Below are the maximum gap near the Fermi level and distance to the site's neighbours of 12 point defects in crystals that contain tellurium. All values come from calculations with PBEsol in VASP 6.6.1.

| crystal | crystal structure | defect | max. gap near the Fermi level (eV) | mean distance to neighbours (Å) |
|---|---|---|---|---|
| BiSbTe2S | – | 7.14% As, sheet | 0.712 | 2.71 |
| WTe2 | – | Re-doped, sheet, cell of 36 atoms | 0.848 | 2.68 |
| InGeSbTe4 | – | Cd-doped, sheet, cell of 28 atoms | 0.312 | 3.01 |
| LaAlTe3 | I-4m2 | Ba-doped, cell of 25 atoms | 0.238 | 3.32 |
| InTe | – | 5.56% Pb, sheet | 0.764 | 2.99 |
| ZnCd3Te3Se | R3m | P-doped, cell of 32 atoms | 0.506 | 2.39 |
| Li2ZrTeO6 | R3 | Nb-doped, cell of 40 atoms | 2.906 | 1.98 |
| MgZn3Te4 | Amm2 | 6.25% Sb, −0.75% biaxial strain in the (001) plane | 1.018 | 2.63 |
| MgCdTe2 | R3m | Ga-doped, +0.75% biaxial strain in the (0001) plane, cell of 28 atoms | 1.014 | 2.78 |
| CdTe | zinc blende | 25% Si | 0.791 | 2.57 |
| ScTeI | – | 25% Sb, sheet | 0.488 | 2.87 |
| KLiTe | P4/nmm | 12.5% Co, +1.5% biaxial strain in the (001) plane | 0.486 | 2.71 |

As a tendency, a larger maximum gap near the Fermi level goes with a smaller distance to the site's neighbours. A few crystals may depart from it. An exception can be seen in Ga-doped MgCdTe2 and P-doped ZnCd3Te3Se. With a maximum gap near the Fermi level of 1.014 eV against 0.506 eV, Ga-doped MgCdTe2 has the larger maximum gap near the Fermi level, and still its distance to the site's neighbours is larger: 2.78 Å against 2.39 Å for P-doped ZnCd3Te3Se. InTe with 5.56% Pb and KLiTe with 12.5% Co also go against the tendency. The maximum gap near the Fermi level of InTe with 5.56% Pb is larger, 0.764 eV compared with 0.486 eV, but its distance to the site's neighbours is larger, with 2.99 Å against 2.71 Å for KLiTe with 12.5% Co. No crystal in the table has a distance to the site's neighbours above that of Ba-doped LaAlTe3, which is 3.32 Å, and none has one below that of Nb-doped Li2ZrTeO6, which is 1.98 Å.